The Young's modulus and Debye temperature in this table rest on calculations with MACE-MPA-0 in MACE and cover 7 crystals that contain antimony. The formula gives the mean atomic mass directly. It is not an outcome of the calculations.

```
crystal            Young's modulus (GPa)  mean atomic mass (u)  elastic Debye temperature (K)
Y2BiSbO7 (Imma)                    190.7                 56.41                            461
TaAg2SbO6 (R-3)                    187.9                 61.44                            426
WMoSb2P2 (Cm)                      145.3                 97.54                            317
GaBSbP (P3m1)                      105.9                 58.32                            358
PdPt3Bi3Sb5 (P1)                    91.1                160.62                            204
In4SbAsP2 (R3m)                     54.5                 89.74                            218
CaIn2SbP (P6_3mc)                   50.6                 84.49                            218
```

In most pairs of crystals, the one with the higher mean atomic mass has the lower Debye temperature. Compared with CaIn2SbP, WMoSb2P2 has a higher mean atomic mass (97.54 u against 84.49 u) and still a Debye temperature that is higher (317 K against 218 K). The Debye temperature ranges from 204 K for PdPt3Bi3Sb5 to 461 K for Y2BiSbO7.

Whether all of these crystals can be made does not follow from such calculations. Some exist only on paper.